Results for crystals of three elements: net spin moment per atom, volume per atom and density

Calculations with PBEsol in the unnamed plane-wave code yield the net spin moment per atom, volume per atom and density of 8 crystals of three elements, which the table collects.

```
crystal   structure  net moment per atom (μB)  volume per atom (Å³)  density (g/cm³)
VMnB4          Pmmm                       0.0                 7.515             5.49
Zr3VO8        Pm-3m                       0.1                10.326             6.07
Fe2Co3Ge      P-3m1                       1.6                11.167             8.95
Fe8Co3Ni      Pm-3m                       2.2                13.017             7.25
Mn5FeSn2       Amm2                       1.2                13.153             8.96
ScMnCo         Imma                       0.4                13.190             6.67
CoCu4Ru      P4/mmm                       0.5                13.712             8.36
Co2AgAu       P-6m2                       0.9                13.992            12.54
```

In most cases, where the density is higher, the volume per atom is larger too. Compare Fe2Co3Ge and ScMnCo: the first has the higher density, 8.95 g/cm³ against 6.67 g/cm³, but its volume per atom is smaller, 11.167 Å³ against 13.190 Å³. The tendency also fails for Mn5FeSn2 and CoCu4Ru. Of the two, Mn5FeSn2 has the higher density, at 8.96 g/cm³ against 8.36 g/cm³, while its volume per atom (13.153 Å³) is smaller than that of CoCu4Ru (13.712 Å³). Mean atomic mass in u, divided by volume per atom in Å³ and multiplied by 1.6605, gives the density in g/cm³. Of the crystals in the table, Co2AgAu has the highest density, 12.54 g/cm³, and VMnB4 the lowest density, 5.49 g/cm³. The 5 crystals that contain cobalt have a mean density of 8.75 g/cm³, the others one of 6.84 g/cm³.